**Shear modulus, elastic constant C33, mean nearest-neighbour distance and Debye temperature for crystals that contain silicon**

The table below lists 8 crystals that contain silicon with their shear modulus, elastic constant C33, mean nearest-neighbour distance and Debye temperature. All values were calculated with SevenNet-0 in SevenNet.

| crystal | structure | shear modulus (GPa) | C33 (GPa) | mean nearest-neighbour distance (Å) | elastic Debye temperature (K) |
|---|---|---|---|---|---|
| CdSiP2 | I-42d | 23.9 | 79.95 | 2.35 | 298 |
| Si4GeSn3 | R3 | 14.8 | 80.50 | 2.52 | 207 |
| Si2Sn2C | R3m | 15.0 | 105.99 | 2.27 | 214 |
| CoRuSiGe | P4mm | 20.3 | 249.40 | 2.47 | 224 |
| ZrCoNiSi2 | I-4m2 | 48.7 | 261.56 | 2.39 | 386 |
| Mg2SiGeO6 | R3 | 93.7 | 293.96 | 1.87 | 733 |
| Si7SnC8 | P3m1 | 109.3 | 399.98 | 1.91 | 792 |
| Zr2SiGeO8 | I-4m2 | 81.2 | 409.40 | 1.78 | 601 |

Crystals with a higher shear modulus tend to have a smaller mean nearest-neighbour distance, though not in every case. Not every pair follows this. For ZrCoNiSi2 the shear modulus is 48.7 GPa and the mean nearest-neighbour distance is 2.39 Å. For Si2Sn2C they are 15.0 GPa and 2.27 Å. So the higher shear modulus here comes with the larger mean nearest-neighbour distance. The largest mean nearest-neighbour distance in the table belongs to Si4GeSn3 (2.52 Å). The smallest mean nearest-neighbour distance belongs to Zr2SiGeO8 (1.78 Å).